Data brief: density of states near the Fermi level, degree of spin polarisation near the Fermi level and maximum atomic spin moment of crystals of four elements

Calculations with r2SCAN in VASP 6.6.1 gave the density of states near the Fermi level, degree of spin polarisation near the Fermi level and maximum atomic spin moment of 12 crystals of four elements, which are listed in the table. The calculations used structures relaxed beforehand with PBEsol.

| crystal | structure | DOS within 0.2 eV of the Fermi level (states/eV per atom) | degree of spin polarisation (%) | max. spin moment of an atom (μB) |
|---|---|---|---|---|
| Ti4Fe2CN | P-3m1 | 0.53 | 1.90 | 1.89 |
| FeSbTe2S2 | P-6m2 | 0.57 | 6.36 | 2.12 |
| CdFePb2O4 | Pmmm | 0.17 | 8.01 | 3.33 |
| LiReBiSb | I4/mmm | 0.48 | 9.58 | 0.55 |
| Co3IrSi3Ge | Pm | 0.30 | 19.52 | 0.65 |
| ZrHfVS6 | P3m1 | 0.50 | 33.10 | 1.84 |
| Sr2TiReO6 | Fm-3m | 0.27 | 33.38 | 1.61 |
| SmFeNiSn2 | I-4m2 | 1.28 | 36.89 | 5.33 |
| MnCoNi5Pd | Pmm2 | 0.82 | 63.13 | 3.54 |
| MnCo2Ni4Pd | P-4m2 | 0.81 | 64.96 | 3.52 |
| CrCuTeSe | P3m1 | 0.20 | 70.31 | 3.29 |
| Tl2OsBr3Cl3 | Fmm2 | 0.37 | 99.97 | 1.48 |

Across the entries, the maximum atomic spin moment and the degree of spin polarisation near the Fermi level varied without a clear pattern between them. Tl2OsBr3Cl3 had the highest degree of spin polarisation near the Fermi level, at 99.97 %, and Ti4Fe2CN the lowest, at 1.90 %.